Scope: 18 crystals that contain potassium. Quantities: density and volume per atom. Method: PET-MAD-S 1.6, run in UPET. The mean atomic mass is not a calculated result. It follows from the chemical formula.

```
crystal,structure,density (g/cm³),mean atomic mass (u),volume per atom (Å³)
KNbSe3,R3m,4.42,74,27.73
KB6,Pm-3m,2.31,15,10.68
KPbBr3,Amm2,4.17,97,38.68
KScHf2O6,Amm2,6.47,54,13.77
Rb2K3Cl5,C2/m,2.73,47,28.29
K2TeBr6,Fm-3m,3.67,76,34.43
K6NbSbSe8,R3,3.43,68,32.68
KHfPBr2,P-6m2,4.40,82,30.80
K2MoO4,C2/m,3.12,34,18.08
KNbS3,R3m,3.18,46,23.80
K2WCl6,Fm-3m,3.42,53,25.62
K2NbAgS4,Fddd,3.03,51,27.87
KSnAs,P6_3mc,4.10,78,31.44
KNaCl2,Cmcm,1.93,33,28.58
KInAg2F6,Fm-3m,4.58,48,17.55
K2Se3,Cmc2_1,3.36,63,31.11
K2CO3,P2_1/c,2.47,23,15.51
KTaO3,Cmcm,4.52,54,19.70
```

Of all entries, KPbBr3 has the largest volume per atom (38.68 Å³). The smallest belongs to KB6 (10.68 Å³). Most crystals with a higher mean atomic mass also show a larger volume per atom. KScHf2O6 departs from the tendency relative to KNaCl2: a higher mean atomic mass (54 u against 33 u) with a smaller volume per atom (13.77 Å³ against 28.58 Å³). Likewise, KTaO3 and Rb2K3Cl5 do not follow the tendency: although the mean atomic mass of KTaO3 (54 u) is higher than that of Rb2K3Cl5 (47 u), the volume per atom of KTaO3 (19.70 Å³) is smaller than that of Rb2K3Cl5 (28.29 Å³). With a mean atomic mass of 54 u for KScHf2O6 and 53 u for K2WCl6, the two are almost equal in mean atomic mass. Their volume per atom, at 13.77 Å³ and 25.62 Å³, is not. The 3 crystals that contain bromine have a mean volume per atom of 34.64 Å³. The others average 23.49 Å³.